Using PBE in VASP 6.6.1, we calculated the net spin moment per atom outside the frozen 4f shells, volume per atom and formation energy of 10 crystals of three elements, and the results are collected in the table below. The mean atomic mass is given by the formula of each crystal, not by the calculations.

<table>
<tr><th>crystal</th><th>structure</th><th>net moment per atom, without frozen 4f (μB)</th><th>volume per atom (Å³)</th><th>formation energy (eV/atom)</th><th>mean atomic mass (u)</th></tr>
<tr><td>Tm12Fe2Pb3</td><td>I4/mmm</td><td>0.11</td><td>26.77</td><td>-0.229</td><td>162</td></tr>
<tr><td>HoCo4Sb12</td><td>Im-3</td><td>0.00</td><td>22.87</td><td>-0.218</td><td>110</td></tr>
<tr><td>NdCd4Ni</td><td>Cmcm</td><td>0.00</td><td>22.38</td><td>-0.213</td><td>109</td></tr>
<tr><td>Ho5Al2Fe3</td><td>I2_13</td><td>0.00</td><td>20.61</td><td>-0.159</td><td>105</td></tr>
<tr><td>SmFe9Hg4</td><td>I4/mcm</td><td>1.51</td><td>16.35</td><td>0.234</td><td>104</td></tr>
<tr><td>ErGaNi</td><td>Pnma</td><td>0.00</td><td>17.59</td><td>-0.656</td><td>99</td></tr>
<tr><td>SmGaCo</td><td>Pnma</td><td>0.00</td><td>21.39</td><td>-0.284</td><td>93</td></tr>
<tr><td>Ho4MnS7</td><td>Cm</td><td>0.00</td><td>21.71</td><td>-2.085</td><td>78</td></tr>
<tr><td>Tb2Co21C6</td><td>Fm-3m</td><td>0.66</td><td>10.12</td><td>0.073</td><td>56</td></tr>
<tr><td>Nd2CrB4</td><td>Ibam</td><td>0.36</td><td>17.09</td><td>0.175</td><td>55</td></tr>
</table>

Where the formation energy is higher, the net spin moment per atom outside the frozen 4f shells is usually larger as well. One pair that breaks the pattern is Ho5Al2Fe3 and Tm12Fe2Pb3. Although Ho5Al2Fe3 has a higher formation energy (-0.159 eV/atom, compared with -0.229 eV/atom for Tm12Fe2Pb3), its net spin moment per atom outside the frozen 4f shells is smaller (0.00 μB, compared with 0.11 μB). SmFe9Hg4 has the highest formation energy in the table, 0.234 eV/atom, and Ho4MnS7 the lowest formation energy, -2.085 eV/atom. Those 3 crystals that contain holmium come out at -0.821 eV/atom for the mean formation energy, and the remaining crystals at -0.129 eV/atom.